# Maximum atomic spin moment and defect formation energy in a set of point defects in crystals that contain copper

Listed here are 17 point defects in crystals that contain copper together with their maximum atomic spin moment and defect formation energy, each value having been calculated at the PBE level in VASP 6.6.1.

| crystal | crystal structure | defect | max. spin moment of an atom (μB) | defect formation energy (eV) |
|---|---|---|---|---|
| KNb2CuO6 | R32 | Cu vacancy, cell of 39 atoms | 0.271 | -0.7 |
| Cu4O3 | I4_1/amd | O vacancy (site 1 of 2), cell of 27 atoms | 0.203 | 0.8 |
| Fe2Ni2CuAu | Pm | Au vacancy, cell of 35 atoms | 2.743 | 0.8 |
| InCuO2 | R-3m | In vacancy, cell of 27 atoms | 0.261 | 5.2 |
| GaInCu2O4 | P-6m2 | Cu-on-In antisite, cell of 48 atoms | 0.749 | 2.3 |
| AlCuSiSe4 | I-4 | Al vacancy, cell of 34 atoms | 0.122 | 3.6 |
| Ni2Cu | CdI2 type | Ni-on-Cu antisite, cell of 27 atoms | 0.552 | 0.1 |
| AlCuO2 | P6_3/mmc | F interstitial, cell of 33 atoms | 0.239 | -0.9 |
| CoCu6Pt | P4/mmm | Cu-on-Pt antisite, cell of 32 atoms | 1.501 | 0.5 |
| Li2CuO2 | Immm | Li interstitial, cell of 26 atoms | 0.478 | -0.3 |
| GaInCuO4 | R3m | In vacancy, cell of 27 atoms | 0.577 | 5.4 |
| MnAl4Cu | I422 | Al-on-Cu antisite, cell of 24 atoms | 1.631 | 1.0 |
| MnCuAs | Pnma | Cu-on-As antisite, cell of 24 atoms | 3.619 | 0.5 |
| MgCu2O4 | I4_1/a | Mg vacancy, cell of 27 atoms | 0.228 | 8.4 |
| TaCu3S4 | P-43m | S-on-Cu antisite, cell of 32 atoms | 0.178 | 1.6 |
| La3CuGeSe7 | P6_3 | Ge-on-Se antisite (site 1 of 3), cell of 24 atoms | 0.533 | 3.0 |
| AlGaCu2O4 | P-3m1 | Cu-on-Al antisite, cell of 32 atoms | 0.754 | 6.2 |

Knowing the defect formation energy of a crystal in the table gives little indication of its maximum atomic spin moment. The defect formation energy is highest for the Mg vacancy in MgCu2O4, with 8.4 eV, and lowest for the F interstitial in AlCuO2, with -0.9 eV. Splitting the table into the 3 crystals that contain gallium and the remainder gives mean defect formation energies of 4.6 eV and 1.7 eV, respectively. Defect energies are for neutral defects, with atoms exchanged with the pure elements.